# Calculated change in volume per atom, density of states near the Fermi level and distance to the site's neighbours of point defects in crystals that contain aluminium

All entries in the table come from LDA calculations in Quantum ESPRESSO 7.5 and give the change in volume per atom, density of states near the Fermi level and distance to the site's neighbours of 8 point defects in crystals that contain aluminium.

| crystal | crystal structure | defect | change in volume (%) | DOS within 0.4 eV of the Fermi level (states/eV per atom) | mean distance to neighbours (Å) |
|---|---|---|---|---|---|
| MgAl2InSi2 | Pmn2_1 | Sb-doped, cell of 24 atoms | 3.844 | 0.343 | 2.96 |
| ZnAl2 | P-3m1 | 25% Ga, −3% biaxial strain in the (0001) plane | 0.677 | 0.332 | 2.78 |
| Al | I4/mmm | 6.25% Ir | -3.493 | 0.397 | 2.75 |
| Mn2Al2GePb | P4mm | 12.5% Mo | 2.536 | 0.615 | 2.73 |
| AlCuPt2 | P4/mmm | Ge-doped, cell of 32 atoms | 0.391 | 0.205 | 2.68 |
| SrAl4 | I4/mmm | 12.5% Ge | -0.806 | 0.355 | 2.61 |
| AlInSbN | R3m | 25% Se | 10.409 | 0.213 | 2.37 |
| NbCrAlC | P6_3mc | Cl-doped, cell of 32 atoms | 2.650 | 0.599 | 2.31 |

Ge-doped AlCuPt2 sits at the bottom of the density of states near the Fermi level range with 0.205 states/eV per atom, and Mn2Al2GePb with 12.5% Mo at the top with 0.615 states/eV per atom. Knowing the change in volume per atom of a crystal here says little about its density of states near the Fermi level.